The minimum direct gap, density, lattice parameter c and effective electron mass given here for 9 crystals of space group R-3 that contain oxygen are results of WC calculations run in SIESTA.

```
crystal    minimum direct gap (eV)  density (g/cm³)   c (Å)  electron mass (mₑ)
ScAlO3                       4.578            3.963  13.660                2.70
Li2TaNbO6                    2.887            5.983  13.679                0.59
TaNbAg2O6                    1.490            8.087  13.769                0.43
HfZnO3                       4.340            8.496  13.925                0.39
AlInO3                       2.571            5.870  14.045                0.26
MgSnO3                       2.529            5.450  14.138                0.27
TaNbH2O6                     2.559            6.944  14.229                0.53
AlCuC2O6                     1.318            3.892  14.783                1.21
Li8PbO6                      2.294            4.173  15.818                0.63
```

The lattice parameter c tends to fall as the minimum direct gap rises across the table. TaNbH2O6 and TaNbAg2O6 are one exception to this tendency: TaNbH2O6 has the larger minimum direct gap (2.559 eV against 1.490 eV), yet its lattice parameter c is larger (14.229 Å against 13.769 Å).